**Net spin moments per atom: crystals of space group C2/m**

This table holds calculated net spin moments per atom for 9 crystals of space group C2/m. The method is PBEsol, and the program is SIESTA. The geometries come from an earlier relaxation with PBE, not from the method used for the values. The mean atomic mass is not a calculated result. It follows from the formula.

```json
[
  {"crystal": "Nb2WMoO8", "net moment per atom (μB)": 0.04, "mean atomic mass (u)": 49.5},
  {"crystal": "Pt2MoSnS8", "net moment per atom (μB)": 0.12, "mean atomic mass (u)": 71.8},
  {"crystal": "Mn4AlGaB4", "net moment per atom (μB)": 0.18, "mean atomic mass (u)": 36.0},
  {"crystal": "Hf2VWO8", "net moment per atom (μB)": 0.23, "mean atomic mass (u)": 60.0},
  {"crystal": "TiNbV2O8", "net moment per atom (μB)": 0.25, "mean atomic mass (u)": 30.9},
  {"crystal": "NiPt", "net moment per atom (μB)": 0.56, "mean atomic mass (u)": 126.9},
  {"crystal": "Na2CrFeF6", "net moment per atom (μB)": 0.76, "mean atomic mass (u)": 26.8},
  {"crystal": "Al2Fe2Co", "net moment per atom (μB)": 1.15, "mean atomic mass (u)": 44.9},
  {"crystal": "Fe2Ni3", "net moment per atom (μB)": 1.44, "mean atomic mass (u)": 57.6}
]
```

The net spin moment per atom ranges from 0.04 μB for Nb2WMoO8 up to 1.44 μB for Fe2Ni3. Knowing the net spin moment per atom of a crystal in this table tells us little about its mean atomic mass. Split the table: 3 crystals contain iron. Their mean net spin moment per atom is 1.12 μB, against 0.23 μB for the rest.